### Crystals of space group I-4: minimum direct gap, elastic constant C33 and elastic constant C44

We report here the minimum direct gap, elastic constant C33 and elastic constant C44 of 13 crystals of space group I-4, each calculated with r2SCAN in the unnamed code.

| crystal | minimum direct gap (eV) | C33 (GPa) | C44 (GPa) |
|---|---|---|---|
| BPO4 | 8.473 | 178 | 71 |
| BeSO4 | 8.079 | 103 | 39 |
| AlPO4 | 6.500 | 67 | 17 |
| BeSeO4 | 5.516 | 78 | 33 |
| Li2CdSiS4 | 3.909 | 61 | 28 |
| Li2CdSiSe4 | 3.044 | 50 | 23 |
| Mg2SiSnN4 | 2.957 | 200 | 133 |
| Li2CdSiTe4 | 2.114 | 38 | 17 |
| Ga5AsP4 | 2.073 | 137 | 70 |
| GaInCdTe4 | 1.462 | 42 | 22 |
| GaInAg2S4 | 1.167 | 74 | 22 |
| ZnCu2SiSe4 | 1.122 | 98 | 43 |
| In5AsP4 | 0.835 | 95 | 44 |

Among the crystals listed, the largest minimum direct gap is found for BPO4, at 8.473 eV, while In5AsP4 has the smallest, at 0.835 eV. In the present data, elastic constant C33 and minimum direct gap vary largely independently of each other. For Li2CdSiS4 3.909 eV, Li2CdSiSe4 3.044 eV, Li2CdSiTe4 2.114 eV, each step down the group lowers the minimum direct gap. Of the crystals in the table, 4 contain oxygen. Their mean minimum direct gap is 7.142 eV, whereas that of the others is 2.076 eV.